The following table contains the maximum zone-centre phonon frequency without LO shift, density and minimum optical phonon frequency of 7 crystals that contain gallium. All values are calculated, using PET-OMat-S in UPET 0.3.1.

<table>
<tr><th>crystal</th><th>structure</th><th>max. phonon at Γ, no LO shift (cm⁻¹)</th><th>density (g/cm³)</th><th>min. optical phonon at Γ (cm⁻¹)</th></tr>
<tr><td>Ga5BiSb4</td><td>Cm</td><td>209.6</td><td>5.6</td><td>28</td></tr>
<tr><td>Ga4BiSbAs2</td><td>Pmm2</td><td>224.0</td><td>5.7</td><td>44</td></tr>
<tr><td>LuGaAsP</td><td>Pmm2</td><td>298.1</td><td>5.5</td><td>56</td></tr>
<tr><td>Ga3AlAs4</td><td>I-42m</td><td>343.2</td><td>4.7</td><td>77</td></tr>
<tr><td>Ga3SbP4</td><td>I-42m</td><td>349.0</td><td>4.0</td><td>74</td></tr>
<tr><td>Ga3SbPN</td><td>Imm2</td><td>416.1</td><td>5.2</td><td>66</td></tr>
<tr><td>Al2Ga3SbN6</td><td>Cm</td><td>727.8</td><td>5.3</td><td>52</td></tr>
</table>

- Ga3AlAs4 shows the highest minimum optical phonon frequency, 77 cm⁻¹, whereas Ga5BiSb4 shows the lowest, 28 cm⁻¹.
- Crystals with a higher minimum optical phonon frequency tend to have a lower density.
- Ga4BiSbAs2 and Ga5BiSb4 run against this tendency. Ga4BiSbAs2 has the higher minimum optical phonon frequency of the two (44 cm⁻¹ against 28 cm⁻¹), yet its density is higher (5.7 g/cm³ against 5.6 g/cm³).
- Taking the 3 crystals that contain phosphorus as a group gives a mean minimum optical phonon frequency of 65 cm⁻¹, compared with 50 cm⁻¹ for the rest of the table.